The table below lists the lattice parameters a of 9 crystals of space group P-4m2 that contain nitrogen, calculated with PET-OMat-S+D3(BJ) in UPET. The column for the mean atomic mass is derived from the formula of each crystal rather than from the calculations.

```
crystal   mean atomic mass (u)  a (Å)
InAlN2                    42.5   3.30
YGaN2                     46.7   3.48
Ga2AsN                    57.1   3.61
GaAlN2                    31.2   3.14
GaInN2                    53.1   3.35
AlBN2                     16.5   2.79
RbTiCuN2                  45.0   3.57
InBN2                     38.4   2.92
Ga3InN4                   47.5   3.27
```

On the whole, the lattice parameter a is larger where the mean atomic mass is higher. GaInN2 departs from this tendency: its mean atomic mass is higher than that of RbTiCuN2 (53.1 u against 45.0 u), yet its lattice parameter a is smaller (3.35 Å against 3.57 Å).